We calculated the formation energy, mean nearest-neighbour distance and elastic constant C33 of 10 crystals that contain molybdenum with MACE-MPA-0, using MACE. The results are listed below.

| crystal | structure | formation energy (eV/atom) | mean nearest-neighbour distance (Å) | C33 (GPa) |
|---|---|---|---|---|
| MoSiC2 | P6_3mc | 0.1310 | 1.9248 | 303 |
| CrMo2N3 | P-3m1 | -0.4194 | 2.1164 | 765 |
| CoMoSi | P-62m | -0.4621 | 2.3760 | 350 |
| TaCo4Mo | P-6m2 | -0.1195 | 2.4762 | 330 |
| MoC | P6_3mc | 0.3298 | 2.0162 | 118 |
| NbMoN2 | P321 | -0.5902 | 2.0381 | 477 |
| MnFeMo2 | P4/mmm | 0.1308 | 2.5844 | 242 |
| TiNbMo2N4 | P3m1 | -0.8280 | 2.1540 | 744 |
| WMoSb2 | P-3m1 | 0.5616 | 2.7349 | 184 |
| Zn12WMo | R-3m | -0.0009 | 2.7167 | 237 |

The elastic constant C33 is highest for CrMo2N3, at 765 GPa, and lowest for MoC, at 118 GPa. There is a tendency for the formation energy to be lower when the elastic constant C33 is higher. The tendency does not hold for MoSiC2 and Zn12WMo. Although MoSiC2 has a higher elastic constant C33 (303 GPa against 237 GPa), its formation energy of 0.1310 eV/atom is higher than the -0.0009 eV/atom of Zn12WMo. Averaged over the 3 crystals that contain nitrogen, the elastic constant C33 is 662 GPa. For the rest it is 252 GPa.